I ran r2SCAN calculations in the unnamed plane-wave code for 11 nitrogen vacancies, and the table collects their maximum gap near the Fermi level and maximum atomic spin moment. All structures come from an earlier relaxation with PBEsol.

| crystal | crystal structure | defect | max. gap near the Fermi level (eV) | max. spin moment of an atom (μB) |
|---|---|---|---|---|
| TiSiN2O | Cc | N vacancy (next to 2 Si and 1 Ti), cell of 29 atoms | 1.7 | 0.29 |
| TaNbAl2N4O2 | P1 | N vacancy (site 1 of 4), cell of 29 atoms | 1.5 | 0.14 |
| ZrHf2Si3N8 | P1 | N vacancy (site 8 of 8), cell of 27 atoms | 1.2 | 0.10 |
| ZrHf2Sn3N8 | P1 | N vacancy (site 5 of 8), cell of 27 atoms | 0.6 | 0.10 |
| Ge3Sn3N8 | C2 | N vacancy (site 3 of 4), cell of 27 atoms | 0.5 | 0.09 |
| Si2Ge3SnN8 | Pm | N vacancy (site 2 of 8), cell of 27 atoms | 0.6 | 0.08 |
| MgSiN2 | Pna2_1 | N vacancy (site 1 of 2), cell of 31 atoms | 1.8 | 0.07 |
| GaAlN2 | P-4m2 | N vacancy, cell of 31 atoms | 2.4 | 0.07 |
| Si3N4 | I-43d | N vacancy, cell of 27 atoms | 2.1 | 0.05 |
| Al2GaN3 | Cmc2_1 | N vacancy (site 3 of 3), cell of 47 atoms | 2.5 | 0.04 |
| AlN | – | N vacancy, sheet, cell of 31 atoms | 2.7 | 0.01 |

I see a general tendency for a larger maximum gap near the Fermi level to go with a smaller maximum atomic spin moment. One case against the trend: for the N vacancy in TiSiN2O the maximum gap near the Fermi level is 1.7 eV and the maximum atomic spin moment is 0.29 μB, for the N vacancy in Ge3Sn3N8 the maximum gap near the Fermi level is 0.5 eV and the maximum atomic spin moment is 0.09 μB. The larger maximum gap near the Fermi level here comes with the larger maximum atomic spin moment. I also found the N vacancy in TaNbAl2N4O2 and the N vacancy in Si2Ge3SnN8 going against it. With 1.5 eV against 0.6 eV, the N vacancy in TaNbAl2N4O2 has a larger maximum gap near the Fermi level than the N vacancy in Si2Ge3SnN8, while its maximum atomic spin moment of 0.14 μB is larger than that of the N vacancy in Si2Ge3SnN8, which is 0.08 μB. The largest maximum atomic spin moment in the table belongs to the N vacancy in TiSiN2O (0.29 μB), the smallest to the N vacancy in AlN (0.01 μB).